**Calculated lattice parameter a and lattice parameter b of crystals of space group P2/c that contain oxygen**

The table below lists the lattice parameter a and lattice parameter b of 6 crystals of space group P2/c that contain oxygen, as calculated with r2SCAN+D3(BJ)-ATM in the unnamed code.

```
crystal  a (Å)  b (Å)
LaTaO4   5.313   5.70
ScTaO4   4.800   5.67
YTaO4    5.107   5.44
ZrSiO4   5.278   5.35
NbGaO4   4.605   5.56
ZrHfO4   5.656   5.66
```

The largest lattice parameter a in the table is found for ZrHfO4, at 5.656 Å, and the smallest lattice parameter a for NbGaO4, at 4.605 Å. The lattice parameter a and the lattice parameter b appear to vary independently of each other in this set.